Crystals that contain zinc: effective electron mass and effective hole mass

For this exercise, 14 crystals that contain zinc were calculated with PBEsol in VASP 6.6.1, and the table gives their effective electron mass and effective hole mass. The structures were not relaxed with the same method: that step was done earlier with PBE. The mean atomic mass in the table is simply derived from the formula of each crystal.

\begin{tabular}{lrrr}
\hline
crystal & electron mass (mₑ) & mean atomic mass (u) & hole mass (mₑ) \\
\hline
MgZnSi4O10 (Amm2) & 0.41 & 23 & 3.12 \\
Mg4ZnO5 (R-3m) & 0.35 & 24 & 1.24 \\
Ti2ZnGeO6 (R3) & 1.71 & 33 & 4.91 \\
Sc3Zn2GaO8 (R-3m) & 0.31 & 33 & 1.42 \\
Zn2SiGeN4 (Pc) & 0.24 & 36 & 0.68 \\
ScZn2Ga3O8 (R-3m) & 0.25 & 37 & 1.53 \\
MgZn7O8 (Pm) & 0.16 & 38 & 0.51 \\
MgZn2CdO4 (P-42m) & 0.16 & 41 & 0.44 \\
MgZn3Cd2O6 (Cm) & 0.12 & 45 & 0.35 \\
Zn2GaIn3O8 (Cm) & 0.14 & 48 & 0.76 \\
ZnS (P6\_3mc) & 0.16 & 49 & 0.38 \\
MgZnSe2 (R3m) & 0.12 & 62 & 0.30 \\
Mg2Zn2Cd2Se5S (P3m1) & 0.12 & 69 & 0.35 \\
Mg3Zn5Te8 (Cm) & 0.11 & 89 & 0.28 \\
\hline
\end{tabular}

- The effective electron mass ranges from 0.11 mₑ for Mg3Zn5Te8 up to 1.71 mₑ for Ti2ZnGeO6.
- Crystals with a larger effective electron mass mostly have a lower mean atomic mass.
- Check ZnS and MgZn3Cd2O6 for yourself. ZnS has the larger effective electron mass (0.16 mₑ, against 0.12 mₑ for MgZn3Cd2O6), yet its mean atomic mass (49 u) is higher than that of MgZn3Cd2O6 (45 u).